## Ionisation energy, band gap and electron affinity of single layers

The table lists the ionisation energy, band gap and electron affinity of 9 single layers, calculated with LAK in VASP 6.6.1. The structures were relaxed beforehand with LDA, a different method.

| crystal | ionisation energy (eV) | band gap (eV) | electron affinity (eV) |
|---|---|---|---|
| ZrHf4S10 | 6.7 | 1.7 | 5.059 |
| Zr2PtSnS8 | 6.7 | 1.4 | 5.280 |
| SnSeS | 6.5 | 1.6 | 4.897 |
| ZrSeS | 6.2 | 1.1 | 5.085 |
| HfSeS | 6.1 | 1.3 | 4.852 |
| GeSeS | 5.9 | 0.5 | 5.423 |
| Zr2PtSnSe8 | 5.7 | 0.8 | 4.983 |
| GeS | 5.0 | 0.8 | 4.146 |
| GeSe | 4.8 | 0.8 | 4.035 |

The band gap ranges from 0.5 eV for GeSeS to 1.7 eV for ZrHf4S10. Crystals with a larger band gap mostly have a higher ionisation energy as well. GeS and GeSeS are an exception. With 0.8 eV against 0.5 eV, GeS has the larger band gap, yet its ionisation energy of 5.0 eV is lower than the 5.9 eV of GeSeS.